**Overview of the calculated mean nearest-neighbour distance, formation energy and density of crystals of space group Cc**

For 6 crystals of space group Cc, the mean nearest-neighbour distance, formation energy and density were calculated with PBEsol using VASP, and the results are given in the table. The column of mean atomic masses is given by the formula of each crystal rather than by the calculations.

```
crystal   mean nearest-neighbour distance (Å)  formation energy (eV/atom)  mean atomic mass (u)  density (g/cm³)
Ag2PbTe3                                2.745                       -0.01                   134             6.68
Ag2SnTe3                                2.733                       -0.08                   120             6.14
GaInSb2                                 2.693                       -0.07                   107             5.63
Ag2GeTe3                                2.649                       -0.02                   112             6.15
SiGe                                    2.380                        0.01                    50             3.93
HfGeN2O                                 1.825                       -1.36                    59             5.76
```

Values of the formation energy range from -1.36 eV/atom for HfGeN2O to 0.01 eV/atom for SiGe. The mean nearest-neighbour distance and the formation energy do not appear to be related in any systematic way here. In the sequence Ag2GeTe3 -0.02 eV/atom, Ag2SnTe3 -0.08 eV/atom, Ag2PbTe3 -0.01 eV/atom, only one element changes, moving down its group, yet the formation energy neither increases nor decreases throughout.